**Films with (110) faces: work function and density of states near the Fermi level**

The numbers below are calculated, not measured. They give work function and density of states near the Fermi level for 7 films with (110) faces, from revPBE runs in GPAW 26.7.0. The structures were relaxed first, with PBE. These calculations used them as they were.

```json
[
  {"crystal": "YAu(110)", "crystal structure": "CsCl type", "film": "7.6 Å", "work function (eV)": 3.14, "DOS within 0.2 eV of the Fermi level (states/eV per atom)": 0.84},
  {"crystal": "TiVSi4(110)", "crystal structure": "F222", "film": "6.1 Å", "work function (eV)": 4.08, "DOS within 0.2 eV of the Fermi level (states/eV per atom)": 0.86},
  {"crystal": "Nb(110)", "crystal structure": "bcc", "film": "4.7 Å", "work function (eV)": 4.29, "DOS within 0.2 eV of the Fermi level (states/eV per atom)": 1.40},
  {"crystal": "TiRu(110)", "crystal structure": "CsCl type", "film": "10.9 Å", "work function (eV)": 4.31, "DOS within 0.2 eV of the Fermi level (states/eV per atom)": 0.69},
  {"crystal": "Li2GaPTe(110)", "crystal structure": "–", "film": "10 Å, Li at the surface", "work function (eV)": 4.44, "DOS within 0.2 eV of the Fermi level (states/eV per atom)": 0.24},
  {"crystal": "LiGaAgPTe(110)", "crystal structure": "–", "film": "10 Å, Ag at the surface", "work function (eV)": 4.58, "DOS within 0.2 eV of the Fermi level (states/eV per atom)": 0.28},
  {"crystal": "PdPtSi2(110)", "crystal structure": "Pmc2_1", "film": "9.2 Å", "work function (eV)": 4.76, "DOS within 0.2 eV of the Fermi level (states/eV per atom)": 0.35}
]
```

Work function and density of states near the Fermi level tend to go opposite ways. Where the work function is larger, the density of states near the Fermi level is usually lower. Nb(110) and YAu(110) go against this. Nb(110) has the larger work function of the two (4.29 eV against 3.14 eV), but its density of states near the Fermi level is higher: 1.40 states/eV per atom against 0.84 states/eV per atom. PdPtSi2(110) has the largest work function, at 4.76 eV. YAu(110) has the smallest, at 3.14 eV.